# Table of volume per atom and density for crystals that contain platinum

The workflow computed volume per atom and density for 8 crystals that contain platinum. It used PBE+D4 as the method and the unnamed code as the program. The results are collected in the following table. The chemical formula alone gives the mean atomic mass. It is listed for reference, not as a calculated result.

```
crystal               mean atomic mass (u)  volume per atom (Å³)  density (g/cm³)
TiPt3 (Cu3Au type)                     158                  15.0             17.5
FePt (P4/mmm)                          125                  13.7             15.3
MnPt (P4/mmm)                          125                  14.7             14.1
PtGe2 (Pnnm)                           113                  17.6             10.7
PtSn2 (fluorite)                       144                  22.7             10.6
PtSe2 (CdI2 type)                      118                  19.8              9.9
PtS2 (CdI2 type)                        86                  17.7              8.1
Al2Pt (antifluorite)                    83                  17.0              8.1
```

Sorting by mean atomic mass gives a rough picture of the density. Crystals with a higher mean atomic mass mostly also have a higher density. PtSn2 and FePt are an example of an exception. Although the mean atomic mass of PtSn2 is higher, at 144 u against 125 u, its density is lower, at 10.6 g/cm³ against 15.3 g/cm³. Although the atoms of PtSn2 are heavier than those of FePt, PtSn2 has the lower density. This follows from the larger room its atoms occupy, with a volume per atom of 22.7 Å³ against 13.7 Å³.